This page collects 9 crystals that contain arsenic together with their effective electron mass and band gap, which we calculated with r2SCAN using VASP. The geometries were taken from an earlier relaxation with PBEsol. Note on the columns: the mean atomic mass follows from the formula alone and does not depend on the calculations.

| crystal | structure | electron mass (mₑ) | band gap (eV) | mean atomic mass (u) |
|---|---|---|---|---|
| Fe4SbAs3S4 | P1 | 3.44 | 0.8 | 58 |
| Fe4Sb3AsS4 | P1 | 0.98 | 0.8 | 66 |
| FeAs4 | C2/c | 0.49 | 0.5 | 71 |
| Sr6Li2SbAsO12 | R-3 | 0.47 | 3.8 | 42 |
| Pb2Sb3AsO12 | P312 | 0.42 | 2.4 | 58 |
| AlInB10As12 | Cm | 0.31 | 0.4 | 48 |
| Zn2As2O7 | C2/m | 0.30 | 2.5 | 36 |
| CdAs2O6 | P-31m | 0.27 | 2.8 | 40 |
| CdAgAsO4 | Cmcm | 0.27 | 0.6 | 51 |

Averaged over the 3 crystals that contain iron, the effective electron mass is 1.64 mₑ, compared with 0.34 mₑ for the rest. Crystals with a larger effective electron mass mostly have a higher mean atomic mass as well, although the trend is not strict. Fe4SbAs3S4 and FeAs4 break the pattern: Fe4SbAs3S4 has the larger effective electron mass of the two (3.44 mₑ versus 0.49 mₑ), and still its mean atomic mass (58 u) is lower than that of FeAs4 (71 u).